Minimum direct gap, ionisation energy and surface energy of films with (100) faces

The table below lists minimum direct gap, ionisation energy and surface energy for 12 films with (100) faces, calculated with PBE in Quantum ESPRESSO 7.5.

| crystal | crystal structure | film | minimum direct gap (eV) | ionisation energy (eV) | surface energy (J/m²) |
|---|---|---|---|---|---|
| CsClO3(100) | Pmn2_1 | 13.1 Å | 5.28 | 6.261 | 0.122 |
| BaSeO4(100) | Pnma | 4.6 Å | 4.01 | 6.968 | 0.308 |
| Si2CN4(100) | Aea2 | 5.5 Å | 3.65 | 6.421 | 1.225 |
| ScGaO3(100) | C2/m | 19.0 Å | 3.40 | 6.450 | 0.513 |
| LaLuO3(100) | Pnma | 6.0 Å | 3.03 | 5.184 | 0.993 |
| Sr2HfSnO6(100) | I4/m | 8.7 Å | 2.48 | 5.934 | 1.119 |
| MgSiN2(100) | Pna2_1 | 8.0 Å | 2.21 | 4.794 | 1.822 |
| K2S3(100) | Cmc2_1 | 3.7 Å | 1.81 | 4.774 | 0.252 |
| HfSnO4(100) | Cmmm | 10.3 Å | 1.11 | 7.240 | 0.975 |
| Sc2Al3GaN6(100) | C2/m | 13.6 Å | 0.83 | 3.752 | 2.319 |
| In3SbP2(100) | I-4m2 | 8.8 Å | 0.62 | 4.705 | 0.435 |
| Al2GaInN4(100) | I-4 | 6.9 Å | 0.48 | 4.759 | 2.446 |

The largest minimum direct gap in the table is that of CsClO3(100), at 5.28 eV, and the smallest is that of Al2GaInN4(100), at 0.48 eV. A larger minimum direct gap mostly goes together with a higher ionisation energy in this table. One departure from this concerns CsClO3(100) and HfSnO4(100). Although the minimum direct gap of CsClO3(100) is larger, at 5.28 eV against 1.11 eV, its ionisation energy is lower, at 6.261 eV against 7.240 eV. The mean minimum direct gap is 3.22 eV among the 6 crystals that contain oxygen and 1.60 eV among the remainder.